### Films that contain zinc: ionisation energy and band gap

Listed are 12 films that contain zinc together with their ionisation energy and band gap. The numbers come from calculations with PBE, run in VASP.

| crystal | crystal structure | film | ionisation energy (eV) | band gap (eV) |
|---|---|---|---|---|
| K4ZnP2(11-20) | R-3m | 5.7 Å | 2.099 | 0.532 |
| Ba3ZnP2S(110) | P4/mmm | 6.6 Å | 3.299 | 0.757 |
| ZnCdHgTe3(010) | Imm2 | 9.2 Å | 5.129 | 1.062 |
| Li2ZnCdP2(11-20) | R3m | 8.4 Å | 4.212 | 1.097 |
| Mg4ZnS5(100) | C2/m | 10.6 Å | 4.905 | 1.222 |
| ZnCd2Se3(100) | I-4m2 | 6.4 Å | 5.601 | 1.487 |
| MgZn2O3(11-20) | P3m1 | 9.8 Å | 5.627 | 1.579 |
| Zn2CdSeS2(100) | Imm2 | 8.0 Å | 5.861 | 1.851 |
| ZnHgO2(11-20) | P3m1 | 3.4 Å | 6.048 | 1.880 |
| Ca4ZnO5(110) | I4/m | 15.9 Å | 3.602 | 2.276 |
| Zn2TeSe(11-20) | R3m | 4.2 Å | 5.617 | 2.350 |
| MgZnSeS(11-20) | P3m1 | 6.1 Å | 6.090 | 2.664 |

The band gap spans a range from 0.532 eV for K4ZnP2(11-20) up to 2.664 eV for MgZnSeS(11-20), which mark the smallest and largest values in the set. Looking down the table, you will see that a higher ionisation energy mostly comes with a larger band gap, although not in every case.

Ca4ZnO5(110) runs against this trend. Its band gap is larger than that of ZnCd2Se3(100) (2.276 eV against 1.487 eV), yet its ionisation energy is lower (3.602 eV against 5.601 eV). The 3 crystals that contain phosphorus have a mean band gap of 0.795 eV. The others average 1.819 eV.